This table gives the maximum gap near the Fermi level and maximum atomic spin moment of 8 point defects in crystals that contain nitrogen. All values were calculated with RPBE using SIESTA 5.4.2. All calculations used structures that had previously been relaxed with PBE.

| crystal | crystal structure | defect | max. gap near the Fermi level (eV) | max. spin moment of an atom (μB) |
|---|---|---|---|---|
| SiGeN2O | Cm | Ge vacancy, cell of 29 atoms | 2.73 | 0.852 |
| Ge3N4 | I-43d | Ge vacancy, cell of 27 atoms | 0.73 | 0.712 |
| Cs2CdFeC6N6 | Fm-3m | C-on-N antisite, cell of 32 atoms | 3.32 | 0.659 |
| Si5GeN8 | I-4 | Si vacancy (site 1 of 2), cell of 27 atoms | 2.90 | 0.619 |
| SrMg2N2 | P-3m1 | C-doped, cell of 30 atoms | 1.29 | 0.587 |
| AlN | wurtzite | N interstitial, cell of 37 atoms | 2.08 | 0.583 |
| AlBN2 | Cm | N vacancy (site 3 of 4), −0.5% biaxial strain in the (001) plane, cell of 31 atoms | 1.31 | 0.233 |
| GaAlN2 | P3m1 | Pb-doped, cell of 36 atoms | 1.51 | 0.225 |

In this table I see no clear relation between the maximum gap near the Fermi level and the maximum atomic spin moment. A similar maximum gap near the Fermi level does not imply a similar maximum atomic spin moment, as C-doped SrMg2N2 and the N vacancy in AlBN2 show: their maximum gaps near the Fermi level are 1.29 eV and 1.31 eV, their maximum atomic spin moments 0.587 μB and 0.233 μB.